**Results for crystals of space group P2 that contain germanium: band gaps**

This table gives the band gaps of 6 crystals of space group P2 that contain germanium. The values are results of calculations with PBE in Quantum ESPRESSO. Before these calculations, all structures were relaxed with PBEsol. The mean atomic mass depends only on the formula. It is therefore not an outcome of the calculations.

```
crystal     mean atomic mass (u)  band gap (eV)
GeSn                        95.7          0.000
Ti4TaSiGe6                  69.7          0.000
SiGeSnPbO8                  46.2          0.948
HfSiGeO6                    41.7          4.523
Ge3SnO8                     38.7          1.643
SiGeSnO6                    35.0          2.976
```

The mean atomic mass and the band gap tend to move in opposite directions. Where the mean atomic mass is higher, the band gap is mostly smaller. HfSiGeO6 is an exception. Its mean atomic mass is higher than that of Ge3SnO8 (41.7 u against 38.7 u). Yet its band gap, 4.523 eV, is larger than that of Ge3SnO8, 1.643 eV.